Computed substitution energy and distance to the site's neighbours for point defects in crystals that contain palladium

For 16 point defects in crystals that contain palladium I ran PET-MAD-S 1.6 calculations in UPET 0.3.1 to get the substitution energy and distance to the site's neighbours. The values are in the table.

| crystal | crystal structure | defect | substitution energy (eV) | mean distance to neighbours (Å) |
|---|---|---|---|---|
| Pd | fcc | Zr-doped, cell of 27 atoms | -4.18 | 2.774 |
| PdPt | R-3m | Li-doped, cell of 32 atoms | -1.85 | 2.739 |
| Pd2Si | I4/mmm | Pt-doped, +1.5% biaxial strain in the (001) plane, cell of 24 atoms | -0.25 | 2.695 |
| AuPd | R-3m | Ag-doped, +0.8% biaxial strain in the (0001) plane, cell of 32 atoms | -0.06 | 2.855 |
| BaPd2As2 | I4/mmm | Y-doped, cell of 25 atoms | 0.03 | 3.389 |
| PdTe | NiAs type | Br-doped, cell of 32 atoms | 0.07 | 2.930 |
| AuPdSn8 | C222 | Bi-doped, cell of 30 atoms | 0.15 | 3.053 |
| Sr2InPd2 | C2/c | Hg-doped, cell of 30 atoms | 0.19 | 2.853 |
| PdS | P4_2/m | Se-doped, cell of 32 atoms | 0.27 | 2.431 |
| Li4In2CdPd | R3m | Mg-doped, cell of 32 atoms | 0.33 | 3.078 |
| AlPd | P2_13 | Si-doped, cell of 32 atoms | 0.65 | 2.560 |
| InPd3 | I4/mmm | Cd-doped, cell of 32 atoms | 0.73 | 2.838 |
| PdRuSi4 | R-3m | In-doped, cell of 24 atoms | 0.84 | 2.768 |
| PdSb | NiAs type | Zn-doped, cell of 32 atoms | 0.85 | 2.793 |
| LaPd2Sb2 | P4/nmm | Ca-doped, cell of 30 atoms | 0.97 | 3.583 |
| Ta2PdSe3S3 | – | P-doped, sheet, cell of 27 atoms | 1.45 | 2.478 |

Ca-doped LaPd2Sb2 has the largest distance to the site's neighbours in the table (3.583 Å), and Se-doped PdS has the smallest distance to the site's neighbours (2.431 Å). I find no clear relation between the substitution energy and the distance to the site's neighbours in this table. These are neutral defects, and their energies assume atoms are exchanged with the pure elements.